**Calculated distance to the site's neighbours and change in volume per atom of point defects in crystals that contain magnesium**

Here you find 9 point defects in crystals that contain magnesium with their distance to the site's neighbours and change in volume per atom, each calculated with PET-OMat-S+D3(BJ) in UPET.

| crystal | crystal structure | defect | mean distance to neighbours (Å) | change in volume (%) |
|---|---|---|---|---|
| Mg4Te2SeS | Amm2 | I-doped, cell of 32 atoms | 2.989 | 3.275 |
| MgZnCdS3 | P3m1 | Br-doped, cell of 24 atoms | 2.780 | 1.839 |
| MgZnO2 | P3m1 | 25% Ga | 1.976 | 1.667 |
| MgTe | I4/mmm | 6.25% Sb, +1.5% biaxial strain in the (001) plane | 3.021 | 0.699 |
| MgZn4O5 | I4/mmm | Ga-doped, cell of 50 atoms | 2.043 | 0.169 |
| MgZn3SeS3 | R3m | Cu-doped, cell of 32 atoms | 2.312 | −0.560 |
| MgCd4Te4Se | Cm | 25% Sb | 2.821 | −0.695 |
| MgZnTe2 | P-4m2 | As-doped, cell of 32 atoms | 2.460 | −1.218 |
| NaMgSb | P4/nmm | Li-doped, cell of 24 atoms | 3.156 | −1.461 |

This set of crystals shows no clear link between change in volume per atom and distance to the site's neighbours. The mean change in volume per atom is 1.518 % for the 3 crystals that contain sulfur and −0.140 % for the rest.